This page collects calculated values of degree of spin polarisation near the Fermi level, maximum zone-centre phonon frequency without LO shift and maximum atomic spin moment for 10 crystals that contain manganese. All calculations were carried out in VASP with PBEsol.

\begin{tabular}{lrrrr}
\hline
crystal & structure & degree of spin polarisation (\%) & max. phonon at Γ, no LO shift (cm⁻¹) & max. spin moment of an atom (μB) \\
\hline
MnNiSb & half-Heusler & 93.46 & 242 & 3.62 \\
MnAlCo2 & Heusler & 84.57 & 360 & 2.60 \\
MnCo2Ge & Heusler & 96.79 & 277 & 3.00 \\
MnBe3 & Cu3Au type & 48.27 & 594 & 1.03 \\
MnCoTe & half-Heusler & 100.00 & 252 & 3.43 \\
MnAu2Sn & Heusler & 36.80 & 131 & 3.90 \\
YMnAl & P4/nmm & 39.35 & 333 & 2.39 \\
Mn2TlS2 & I4/mmm & 35.99 & 392 & 0.73 \\
Mg3Mn & Cu3Au type & 51.87 & 296 & 3.57 \\
MnFePdSi & F-43m & 57.95 & 277 & 3.18 \\
\hline
\end{tabular}

Among the crystals listed, MnBe3 has the highest maximum zone-centre phonon frequency without LO shift, at 594 cm⁻¹, while MnAu2Sn has the lowest, at 131 cm⁻¹. A larger maximum atomic spin moment usually goes with a lower maximum zone-centre phonon frequency without LO shift in this table. A case that does not fit is the comparison of Mg3Mn (maximum atomic spin moment 3.57 μB, maximum zone-centre phonon frequency without LO shift 296 cm⁻¹) with MnCo2Ge (maximum atomic spin moment 3.00 μB, maximum zone-centre phonon frequency without LO shift 277 cm⁻¹), where the larger maximum atomic spin moment is accompanied by a higher maximum zone-centre phonon frequency without LO shift.